## Results for crystals that contain oxygen: minimum direct gap and volume per atom

Below are calculated values of the minimum direct gap and volume per atom for 8 crystals that contain oxygen. The method is LDA+U, and the program is Quantum ESPRESSO 7.5. The column with the mean atomic mass is not a computed result. It is derived from the formula.

```
crystal    structure  minimum direct gap (eV)  volume per atom (Å³)  mean atomic mass (u)
Mg2SiO4       spinel                      5.3                 9.119                  20.1
Mg5ZnO6        P-6m2                      3.1                10.726                  23.6
Mg5CdO6        P-6m2                      1.7                11.585                  27.5
Ti2CO2         I-4m2                      1.0                12.011                  27.9
MgZnO2        P4/mmm                      3.2                 9.239                  30.4
KLaTi2O6        Amm2                      2.3                11.585                  37.0
ZnO         wurtzite                      1.2                11.463                  40.7
Ba2TiSiO6      Fm-3m                      2.6                11.393                  44.7
```

As a tendency, the minimum direct gap is smaller in crystals whose volume per atom is larger. This does not hold for every pair. Compare KLaTi2O6 with ZnO. The volume per atom is larger for KLaTi2O6 (11.585 Å³) than for ZnO (11.463 Å³). Still, the minimum direct gap of KLaTi2O6 is larger, at 2.3 eV against 1.2 eV.